## Properties of crystals of space group Fm-3m: minimum optical phonon frequency, maximum zone-centre phonon frequency without LO shift and mean nearest-neighbour distance

This table collects calculated minimum optical phonon frequency, maximum zone-centre phonon frequency without LO shift and mean nearest-neighbour distance for 11 crystals of space group Fm-3m. All values come from SevenNet-l3i5 calculations carried out in SevenNet.

```
crystal    min. optical phonon at Γ (cm⁻¹)  max. phonon at Γ, no LO shift (cm⁻¹)  mean nearest-neighbour distance (Å)
Y2TiCoO6                              -320                                   741                                 2.07
Mg2HfTiO6                             -300                                   926                                 2.11
CaTi2GeO6                             -240                                   890                                 2.10
Cs2LiAlH6                             -239                                  1300                                 2.12
LaNbSn2O6                             -235                                   795                                 2.25
MgSn2TeO6                             -182                                   761                                 2.13
ZrHfPb2O6                             -166                                   808                                 2.25
La2TiCoS6                             -145                                   434                                 2.46
TaRuSn2O6                             -140                                   815                                 2.17
Tl3BiF6                                -96                                   409                                 2.54
Y6Al2N                                 -56                                   352                                 2.58
```

The mean nearest-neighbour distance ranges from 2.07 Å for Y2TiCoO6 to 2.58 Å for Y6Al2N. There is a general tendency for the mean nearest-neighbour distance to be larger in crystals with a higher minimum optical phonon frequency. Compared with LaNbSn2O6, TaRuSn2O6 has the higher minimum optical phonon frequency (-140 cm⁻¹ against -235 cm⁻¹) and yet the smaller mean nearest-neighbour distance (2.17 Å against 2.25 Å). An imaginary phonon frequency is listed here as a negative number. Its presence shows that the structure, as given, is not stable.